The density and degree of spin polarisation near the Fermi level in this table came from PBEsol calculations run in GPAW, one for each of the 14 crystals of two elements.

| crystal | structure | density (g/cm³) | degree of spin polarisation (%) |
|---|---|---|---|
| FeAs | NiAs type | 8.0 | 33.50 |
| Co3W | Cu3Au type | 13.3 | 6.57 |
| CoNi7 | Fm-3m | 9.4 | 80.46 |
| FeF2 | rutile | 4.4 | 100.00 |
| NiCu | P4/nmm | 9.3 | 54.31 |
| Co2Ni | CdI2 type | 9.3 | 66.66 |
| FeTe | rock salt | 8.0 | 75.94 |
| HfMn | CsCl type | 12.6 | 68.11 |
| Ti3Zn5 | P4/mmm | 6.7 | 9.07 |
| CoCu | Pmm2 | 9.3 | 68.46 |
| YCo5 | P6/mmm | 8.0 | 75.61 |
| FeCo3 | P4/mmm | 9.0 | 59.41 |
| CoAg2 | fluorite | 8.9 | 82.58 |
| CoPt | CsCl type | 16.0 | 82.14 |

FeF2 stood out with the highest degree of spin polarisation near the Fermi level of the set, 100.00 %, and Co3W with the lowest degree of spin polarisation near the Fermi level, 6.57 %. Between degree of spin polarisation near the Fermi level and density we found no clear relation in this table. With almost equal degrees of spin polarisation near the Fermi level (82.58 % for CoAg2, 82.14 % for CoPt), the two still differed clearly in density, 8.9 g/cm³ against 16.0 g/cm³.